## Densities of crystals that contain zirconium

Using the unnamed code with PBE, we computed the densities of 8 crystals that contain zirconium. The table gives the values. The column for mean atomic mass came from the formula alone, not from the calculations.

| crystal | density (g/cm³) | mean atomic mass (u) |
|---|---|---|
| Zr2Ta3O2 (P6/mmm) | 9.2 | 108 |
| NaZr2 (R-3m) | 4.4 | 68 |
| Zr2F (R3m) | 4.6 | 67 |
| Zr2N (P4/mmm) | 6.8 | 65 |
| ZrNb2N3 (R-3m) | 7.9 | 53 |
| Mg3Zr2CuSi3 (P-62m) | 4.2 | 45 |
| Na2ZrO2 (R-3m) | 3.5 | 34 |
| MgZrH5 (P4/mmm) | 3.7 | 17 |

Crystals with a higher mean atomic mass mostly had a higher density as well, though not in every case. Comparing NaZr2 with ZrNb2N3 gave an exception. NaZr2 had a higher mean atomic mass, 68 u against 53 u, and still a density that was lower, 4.4 g/cm³ against 7.9 g/cm³. Although the atoms of NaZr2 were heavier, it was the less dense of the two, because they took up more room: 25.67 Å³ per atom against 11.16 Å³ for ZrNb2N3.